This table gives calculated values of the lattice parameter a, density and minimum direct gap for 6 crystals of space group P3m1 that contain selenium. The calculations were carried out with RPBE in VASP 6.6.1. While the other quantities were calculated, the mean atomic mass is obtained simply from the formula.

```
crystal  a (Å)  density (g/cm³)  mean atomic mass (u)  minimum direct gap (eV)
HgPbSe2  4.517             6.30                   141                      0.5
Pb2TeSe  5.424             5.98                   155                      1.4
MgHgSe2  4.401             5.31                    96                      0.3
Cd2TeSe  4.604             5.18                   108                      0.3
Zn2TeSe  4.272             5.06                    84                      0.5
Zn2SeS   4.000             4.41                    60                      1.4
```

- The largest lattice parameter a in the table belongs to Pb2TeSe (5.424 Å), while Zn2SeS has the smallest (4.000 Å).
- The lattice parameter a and the mean atomic mass tend to rise together: most crystals with a larger lattice parameter a also have a higher mean atomic mass.
- The comparison of Cd2TeSe with HgPbSe2 runs against this pattern. Although Cd2TeSe has a larger lattice parameter a (4.604 Å versus 4.517 Å), its mean atomic mass of 108 u is lower than that of HgPbSe2 (141 u).
- The 3 crystals that contain tellurium have a mean lattice parameter a of 4.767 Å, compared with 4.306 Å for the others.